For 9 crystals that contain strontium, the elastic constant C44, elastic constant C13 and density were calculated with PBEsol using VASP, and the results are collected in the table below.

```
crystal	structure	C44 (GPa)	C13 (GPa)	density (g/cm³)
Sr2N	R-3m	2.4	4.8	3.65
SrSn2As2	R-3m	43.6	29.6	5.81
Sr2NCl	R-3m	30.2	29.8	4.15
SrGe2	CdI2 type	40.4	31.1	5.21
SrZnCuGe2	I-4m2	43.4	47.1	6.41
SrRh2Ge2	I4/mmm	64.2	59.8	7.83
SrMnWO6	P312	40.3	66.5	5.90
Sr2HfTiO6	P4/mmm	95.8	88.2	6.46
SrGa2Ir3	P6/mmm	82.3	131.2	12.73
```

Of the crystals in the table, SrGa2Ir3 has the highest density (12.73 g/cm³) and Sr2N the lowest (3.65 g/cm³). The elastic constant C13 and the density tend to increase together: crystals with a higher elastic constant C13 mostly show a higher density. Sr2NCl departs from this tendency: its elastic constant C13 is higher than that of SrSn2As2 (29.8 GPa against 29.6 GPa), yet its density is lower (4.15 g/cm³ against 5.81 g/cm³).